A look at crystals that contain yttrium through their longitudinal speed of sound, Poisson's ratio, transverse speed of sound and elastic constant C11

Using UPET 0.3.1 and the PET-OMat-S method, we computed the longitudinal speed of sound, Poisson's ratio, transverse speed of sound and elastic constant C11 for 10 crystals that contain yttrium, and the table gathers them in one place.

<table>
<tr><th>crystal</th><th>structure</th><th>longitudinal speed of sound (km/s)</th><th>Poisson's ratio</th><th>transverse speed of sound (km/s)</th><th>C11 (GPa)</th></tr>
<tr><td>Cs2NaYF6</td><td>Fm-3m</td><td>3.552</td><td>0.274</td><td>1.982</td><td>49.12</td></tr>
<tr><td>YPbBi2</td><td>P4/mmm</td><td>2.581</td><td>0.375</td><td>1.155</td><td>63.09</td></tr>
<tr><td>Y4MgScRu2</td><td>R-3m</td><td>3.839</td><td>0.421</td><td>1.414</td><td>83.57</td></tr>
<tr><td>Y2MgAu2Sn</td><td>P3m1</td><td>3.359</td><td>0.347</td><td>1.624</td><td>101.46</td></tr>
<tr><td>Y2Ga8Cu</td><td>P4/mmm</td><td>4.143</td><td>0.284</td><td>2.274</td><td>106.11</td></tr>
<tr><td>YAg2B2C</td><td>I4/mmm</td><td>4.920</td><td>0.403</td><td>1.980</td><td>154.05</td></tr>
<tr><td>Y5Ga2N7</td><td>R3m</td><td>5.705</td><td>0.360</td><td>2.669</td><td>168.76</td></tr>
<tr><td>YVO3</td><td>cubic perovskite</td><td>6.859</td><td>0.347</td><td>3.323</td><td>270.00</td></tr>
<tr><td>YTiO3</td><td>cubic perovskite</td><td>6.788</td><td>0.384</td><td>2.948</td><td>332.28</td></tr>
<tr><td>Y2Sc5N7</td><td>R-3m</td><td>8.711</td><td>0.197</td><td>5.351</td><td>363.29</td></tr>
</table>

As a rule of thumb, the longitudinal speed of sound follows the elastic constant C11 here. A crystal whose elastic constant C11 is higher mostly has a longitudinal speed of sound that is higher. One exception is YPbBi2. Its elastic constant C11 of 63.09 GPa is higher than the 49.12 GPa of Cs2NaYF6, but its longitudinal speed of sound, at 2.581 km/s, is lower than that of Cs2NaYF6, at 3.552 km/s. The longitudinal speed of sound ranges from 2.581 km/s for YPbBi2 up to 8.711 km/s for Y2Sc5N7. Whether every crystal listed here can actually be made is a question these calculations do not answer, and some of them have so far existed only in theory.